Calculated values of maximum lasting d-shell moment, quasiparticle mass enhancement and Sommerfeld coefficient across crystals that contain boron

Below we give the maximum lasting d-shell moment, quasiparticle mass enhancement and Sommerfeld coefficient for 10 crystals that contain boron, as calculated with PBEsol+DMFT in w2dynamics 1.1.5 on the bands of Quantum ESPRESSO 7.5. We relax all crystal structures with PBEsol before these calculations. The calculations assume a paramagnet at 600 K.

| crystal | max. lasting moment of a d shell (μB) | mass enhancement | Sommerfeld coefficient γ (mJ/(K²·mol of atoms)) |
|---|---|---|---|
| VB (Cmcm) | 0.1 | 1.2 | 0.886 |
| CrB (I4_1/amd) | 0.2 | 1.2 | 1.460 |
| MnCrB2 (P2/c) | 0.7 | 1.6 | 3.273 |
| FeCo3B4 (Pm) | 0.6 | 1.6 | 3.857 |
| Mn5B2 (C2/c) | 0.9 | 1.8 | 5.471 |
| Fe2B (I4/mcm) | 0.9 | 2.1 | 11.796 |
| MnB (Cmcm) | 1.1 | 2.6 | 9.005 |
| Fe6Si2B (P-62m) | 1.4 | 3.1 | 20.325 |
| Fe6SiGeB (P-6) | 1.5 | 3.4 | 24.563 |
| Fe6Ge2B (P-62m) | 1.6 | 3.7 | 28.005 |

The maximum lasting d-shell moment and the quasiparticle mass enhancement follow a common trend: where the maximum lasting d-shell moment is larger, the quasiparticle mass enhancement is usually larger too. For the 5 entries that contain iron, the average quasiparticle mass enhancement comes to 2.8, while the remaining entries average 1.7.